Films with (010) faces compared by density of states near the Fermi level and work function

Listed are 10 films with (010) faces together with their density of states near the Fermi level and work function. The values were calculated in VASP with LDA. The calculations start from structures that had already been relaxed at the PBE level.

```json
[
  {"crystal": "PtSi(010)", "crystal structure": "Pnma", "film": "3.6 Å", "DOS within 0.2 eV of the Fermi level (states/eV per atom)": 0.628, "work function (eV)": 5.2},
  {"crystal": "WP2(010)", "crystal structure": "Cmc2_1", "film": "11.2 Å", "DOS within 0.2 eV of the Fermi level (states/eV per atom)": 0.396, "work function (eV)": 5.1},
  {"crystal": "CoCuSiGe(010)", "crystal structure": "Pmn2_1", "film": "5.6 Å", "DOS within 0.2 eV of the Fermi level (states/eV per atom)": 0.732, "work function (eV)": 5.1},
  {"crystal": "Pt2SiGe(010)", "crystal structure": "P2_1/m", "film": "7.3 Å", "DOS within 0.2 eV of the Fermi level (states/eV per atom)": 0.407, "work function (eV)": 5.0},
  {"crystal": "CrFeTe2(010)", "crystal structure": "Imm2", "film": "11.4 Å", "DOS within 0.2 eV of the Fermi level (states/eV per atom)": 0.986, "work function (eV)": 4.8},
  {"crystal": "W3MoSi8(010)", "crystal structure": "Cmmm", "film": "3.9 Å", "DOS within 0.2 eV of the Fermi level (states/eV per atom)": 1.159, "work function (eV)": 4.7},
  {"crystal": "Ti2Al3Si(010)", "crystal structure": "–", "film": "12 Å, Si at the surface", "DOS within 0.2 eV of the Fermi level (states/eV per atom)": 0.568, "work function (eV)": 4.2},
  {"crystal": "ZrSi(010)", "crystal structure": "Pnma", "film": "3.8 Å", "DOS within 0.2 eV of the Fermi level (states/eV per atom)": 0.664, "work function (eV)": 4.1},
  {"crystal": "Zr2CoP(010)", "crystal structure": "P2_1/m", "film": "7.3 Å", "DOS within 0.2 eV of the Fermi level (states/eV per atom)": 0.909, "work function (eV)": 3.8},
  {"crystal": "ZrHfH4(010)", "crystal structure": "C2/m", "film": "5.3 Å", "DOS within 0.2 eV of the Fermi level (states/eV per atom)": 0.333, "work function (eV)": 3.1}
]
```

The density of states near the Fermi level ranges from 0.333 states/eV per atom for ZrHfH4(010) to 1.159 states/eV per atom for W3MoSi8(010). Within this table, the density of states near the Fermi level and the work function show no clear relation to each other.